# Electron affinity, band gap and ionisation energy in films that contain fluorine

For this comparison I took 12 films that contain fluorine and calculated their electron affinity, band gap and ionisation energy with LDA, using GPAW. All structures were first relaxed with PBEsol, and the calculations start from those.

```
crystal          crystal structure                   film  electron affinity (eV)  band gap (eV)  ionisation energy (eV)
KSbF6(001)                   Fm-3m                 13.6 Å                   4.668          5.185                   9.853
MgF2(100)                   rutile                 11.6 Å                   3.507          6.321                   9.828
CaLiAlF6(11-20)               P312                 10.0 Å                   2.658          6.170                   8.828
Li2TiF6(001)              P4_2/mnm                 17.8 Å                   3.984          4.631                   8.615
K2GeF6(10-10)                P-3m1                 19.5 Å                   1.868          5.809                   7.676
SrF2(010)                     Pnma                  7.5 Å                   1.470          6.175                   7.646
LiSbBr2F2(100)              Pmn2_1                  7.8 Å                   3.863          3.048                   6.910
KF(001)                  rock salt                 21.2 Å                   0.918          5.497                   6.414
BaSrI2F2(010)               P2_1/m                  9.1 Å                   2.125          4.013                   6.138
SnF2(001)                 P4_12_12                 10.2 Å                   2.941          2.783                   5.723
Na4H2ClF(11-20)                  –  7 Å, F at the surface                   1.310          2.853                   4.163
BaZnAsF(100)                P4/nmm                  6.3 Å                   3.113          0.578                   3.691
```

The band gaps range from 0.578 eV for BaZnAsF(100) up to 6.321 eV for MgF2(100). The band gap and the ionisation energy largely move in step: the larger the one, the higher the other, as a rule.

The rule does not hold for SrF2(010) compared with KSbF6(001). Its band gap is larger (6.175 eV versus 5.185 eV), but its ionisation energy is lower (7.646 eV versus 9.853 eV). I found another exception in KF(001) and Li2TiF6(001). Although KF(001) has the larger band gap of the two, 5.497 eV versus 4.631 eV, its ionisation energy is lower: 6.414 eV against 8.615 eV for Li2TiF6(001).